I ran PBEsol calculations in CP2K 2026.2 for 10 crystals of three elements. The table gives their formation energy and maximum zone-centre phonon frequency without LO shift.

| crystal | structure | formation energy (eV/atom) | max. phonon at Γ, no LO shift (cm⁻¹) |
|---|---|---|---|
| AlIn3Bi4 | P-43m | 0.0737 | 251 |
| ScAlP2 | P4/mmm | -0.8959 | 346 |
| Sr4As2O | I4/mmm | -1.6301 | 375 |
| HfGeO4 | Cmmm | -2.6026 | 788 |
| LuYO3 | P3m1 | -3.5943 | 522 |
| In3IBr2 | P-6m2 | -0.6657 | 114 |
| HfGeO4 | Amm2 | -2.4371 | 963 |
| SnPb4Se5 | I4/mmm | -0.5338 | 142 |
| SiGe2Sn | P-4m2 | 0.0955 | 353 |
| HfTaC2 | P4/mmm | -0.9498 | 644 |

Maximum zone-centre phonon frequency without LO shift and formation energy mostly move in opposite directions. Where the maximum zone-centre phonon frequency without LO shift is higher, the formation energy is usually lower. Compare SiGe2Sn with In3IBr2. SiGe2Sn has the higher maximum zone-centre phonon frequency without LO shift of the two, 353 cm⁻¹ against 114 cm⁻¹. Its formation energy is still higher, 0.0955 eV/atom against -0.6657 eV/atom. SiGe2Sn comes out with the highest formation energy, 0.0955 eV/atom. At the other end is LuYO3, with -3.5943 eV/atom. Averaged over the 4 crystals that contain oxygen, the formation energy is -2.5660 eV/atom. For the rest it is -0.4793 eV/atom.